Calculations with SCAN in VASP give the mean nearest-neighbour distance and Debye temperature of 12 elemental crystals, collected in the table below.

```
crystal        mean nearest-neighbour distance (Å)  elastic Debye temperature (K)
Si (P6_3/mmc)                                 2.35                         655.51
Si (diamond)                                  2.35                         663.36
Fe (fcc)                                      2.41                         728.68
Ni (fcc)                                      2.44                         550.38
Ru (fcc)                                      2.65                         564.64
Ir (fcc)                                      2.68                         469.04
W (bcc)                                       2.73                         378.70
Al (fcc)                                      2.83                         374.95
Sn (diamond)                                  2.84                         205.18
Ag (fcc)                                      2.88                         227.04
Ti (fcc)                                      2.90                         393.06
Zr (fcc)                                      3.20                         265.68
```

Where the mean nearest-neighbour distance is larger, the Debye temperature is mostly lower. The tendency has exceptions, among them Ti and Al. Although the mean nearest-neighbour distance of Ti is larger, at 2.90 Å against 2.83 Å, its Debye temperature is higher: 393.06 K against 374.95 K.